# Substitution energy, maximum atomic spin moment and gap between filled and empty levels for antimony-doped crystals that contain selenium: calculated values

Below, the substitution energy, maximum atomic spin moment and gap between filled and empty levels are listed for 13 antimony-doped crystals that contain selenium. These values were obtained from calculations with r2SCAN in VASP.

| crystal | crystal structure | defect | substitution energy (eV) | max. spin moment of an atom (μB) | gap between filled and empty levels (eV) |
|---|---|---|---|---|---|
| Mg2SeS | R3m | Sb-doped, cell of 28 atoms | 4.3 | 0.30 | 0.883 |
| Al4SeC2S | I-4 | Sb-doped, cell of 64 atoms | 3.9 | 0.24 | 0.202 |
| MgSe | wurtzite | Sb-doped, cell of 48 atoms | 3.7 | 0.28 | 0.706 |
| Zn2TeSe | R3m | Sb-doped, cell of 28 atoms | 3.4 | 0.22 | 0.000 |
| Zn5Cd2Se2S5 | R3m | Sb-doped, cell of 42 atoms | 3.2 | 0.26 | 0.000 |
| MgZnSe2 | P3m1 | Sb-doped, cell of 36 atoms | 2.9 | 0.23 | 0.000 |
| Cd4TeSeS2 | Pmm2 | Sb-doped, cell of 32 atoms | 2.3 | 0.24 | 0.292 |
| SrGa2Te2Se2 | Cccm | Sb-doped, cell of 28 atoms | 2.3 | 0.30 | 0.651 |
| MgCu2SiSe4 | Pmn2_1 | Sb-doped, cell of 32 atoms | 2.1 | 0.17 | 0.000 |
| Al2Se3 | R3 | Sb-doped, cell of 40 atoms | 2.0 | 0.07 | 0.000 |
| Ga2HgSe4 | I-4 | Sb-doped, cell of 35 atoms | 1.8 | 0.30 | 0.630 |
| GeSn2Se5S | – | Sb-doped, sheet, cell of 27 atoms | 0.8 | 0.10 | 0.000 |
| MnBi2Se4 | C2/m | Sb-doped, cell of 28 atoms | 0.3 | 4.42 | 0.961 |

The largest maximum atomic spin moment in the table is found for Sb-doped MnBi2Se4 (4.42 μB), and the smallest for Sb-doped Al2Se3 (0.07 μB). A tendency can be seen for the gap between filled and empty levels to be larger where the maximum atomic spin moment is larger. This does not hold for Sb-doped Ga2HgSe4 and Sb-doped MgSe. The maximum atomic spin moment of Sb-doped Ga2HgSe4 is larger (0.30 μB against 0.28 μB), but its gap between filled and empty levels is smaller, at 0.630 eV against 0.706 eV. Only neutral defects were considered, and their energies were obtained for atoms exchanged with the pure elements.